Using r2SCAN as implemented in VASP 6.6.1, we computed the maximum atomic spin moment and band gap on the k-point mesh of 17 crystals of space group Pc. The table below summarizes these values. The crystal structures used here had been relaxed beforehand with a different method, PBE+U. Gaps under 0.1 eV are given as zero. The mean atomic mass is included for reference and is obtained from the formula alone, not from the calculations.

| crystal | max. spin moment of an atom (μB) | gap on the k-point mesh (eV) | mean atomic mass (u) |
|---|---|---|---|
| Mn2OF5 | 3.5 | 0.00 | 28 |
| V2NiO3F3 | 1.8 | 0.22 | 30 |
| ScMnAl2O6 | 3.8 | 0.22 | 25 |
| V2MnCdO6 | 4.5 | 0.26 | 37 |
| MnAlW2O8 | 4.4 | 0.50 | 48 |
| RbK5Mn2O7 | 2.9 | 0.56 | 34 |
| VMoSb2O8 | 1.7 | 0.61 | 43 |
| Mn2FeF10 | 4.2 | 0.83 | 27 |
| MnCu2SiO4 | 4.5 | 0.93 | 34 |
| Cs2K4Mn2O7 | 2.6 | 1.03 | 43 |
| LaNbMn2O6 | 4.5 | 1.57 | 44 |
| CoAu2SiO4 | 2.7 | 1.71 | 68 |
| Tl2CoSiO4 | 2.6 | 1.72 | 70 |
| Na2NiSiO4 | 1.7 | 1.75 | 25 |
| K6TiCrO7 | 1.8 | 1.88 | 30 |
| K2CoSiO4 | 2.6 | 2.10 | 29 |
| Li2AlFeO4 | 4.0 | 2.61 | 20 |

The band gap on the k-point mesh ranges from 0.00 eV for Mn2OF5 up to 2.61 eV for Li2AlFeO4. Within this table, the band gap on the k-point mesh and the maximum atomic spin moment show no clear relation to each other. Averaged over the 9 crystals that contain manganese, the band gap on the k-point mesh is 0.66 eV, compared with 1.57 eV for the remaining ones.